# Results for crystals of space group C222 that contain oxygen: lattice parameter b, density and band gap

For this table we calculated the lattice parameter b, density and band gap of 7 crystals of space group C222 that contain oxygen, using r2SCAN+rVV10 as implemented in the unnamed plane-wave code.

| crystal | b (Å) | density (g/cm³) | band gap (eV) |
|---|---|---|---|
| ZrSi2O6 | 9.883 | 2.650 | 5.47 |
| ZrTi3O8 | 9.864 | 4.166 | 2.65 |
| Ge2SnO6 | 9.750 | 3.670 | 3.28 |
| TiGe2O6 | 9.690 | 3.052 | 4.75 |
| Si2SnO6 | 9.485 | 3.127 | 3.96 |
| Si2GeO6 | 8.986 | 2.881 | 5.36 |
| Ge2CO6 | 8.470 | 3.623 | 4.26 |

For these crystals, lattice parameter b and band gap vary largely independently of each other. Similar lattice parameter b does not guarantee similar band gap: ZrSi2O6 has 9.883 Å and 5.47 eV, while ZrTi3O8 has 9.864 Å and 2.65 eV. Among the crystals in the table, ZrSi2O6 has the largest lattice parameter b at 9.883 Å, and Ge2CO6 has the smallest at 8.470 Å.